### Computed volume per atom and density for crystals that contain zinc

Calculations with PET-OMat-S in UPET 0.3.1 gave the volume per atom and density of 9 crystals that contain zinc, which are listed in the table. No calculation was needed for the mean atomic mass, which followed from the formula.

```
crystal        structure  volume per atom (Å³)  density (g/cm³)  mean atomic mass (u)
Mg3ZnS4             C2/m                  17.6              3.1                    33
ZnCrAlS4            Imma                  18.1              3.6                    39
MgZnSe2               Cm                  25.3              4.1                    62
MgZn3HgS5            R3m                  22.0              4.4                    58
ZnCd2C3N6           C2/m                  12.8              4.4                    34
Mg3Zn5Cd2Te10         Pm                  32.4              4.9                    95
Mn2ZnO4         I4_1/amd                  11.3              5.0                    34
ZnPbAsP              R3m                  26.2              6.0                    95
Mn3Zn2Tl          P4/mmm                  15.8              8.7                    83
```

Where the volume per atom was larger, the mean atomic mass was usually higher too. An exception appeared between ZnCrAlS4 and Mn3Zn2Tl. The volume per atom was 18.1 Å³ for ZnCrAlS4 and 15.8 Å³ for Mn3Zn2Tl, but the mean atomic mass was 39 u and 83 u, so the mean atomic mass of ZnCrAlS4 was lower.

Across the table, the volume per atom ranged from 11.3 Å³ for Mn2ZnO4 to 32.4 Å³ for Mg3Zn5Cd2Te10. The mean volume per atom was 24.3 Å³ for the 4 crystals that contain magnesium and 16.8 Å³ for all other entries.

Not all of these crystals are necessarily obtainable in practice, and some are purely hypothetical. Calculations of this kind did not settle that question.